For 8 crystals of space group R-3c that contain selenium we compute the volume per atom and density with PBE, using VASP, and collect the results in the table below.

| crystal | volume per atom (Å³) | density (g/cm³) |
|---|---|---|
| LuScSe3 | 27.354 | 5.546 |
| In2Se3 | 26.764 | 5.789 |
| ScInSe3 | 26.437 | 4.983 |
| LiBiSe3 | 25.853 | 5.817 |
| LaGaSe3 | 25.034 | 5.911 |
| GaInSe3 | 24.581 | 5.694 |
| Ag3BSe3 | 24.146 | 5.613 |
| AlInSe3 | 23.581 | 5.334 |

For the volume per atom, LuScSe3 marks the upper end of the table at 27.354 Å³, and AlInSe3 marks the lower end at 23.581 Å³. In this table the volume per atom and the density show no clear relation. To obtain the density, one divides the mean atomic mass by the volume per atom. If the mass is in u and the volume in Å³, the factor 1.6605 turns the result into g/cm³.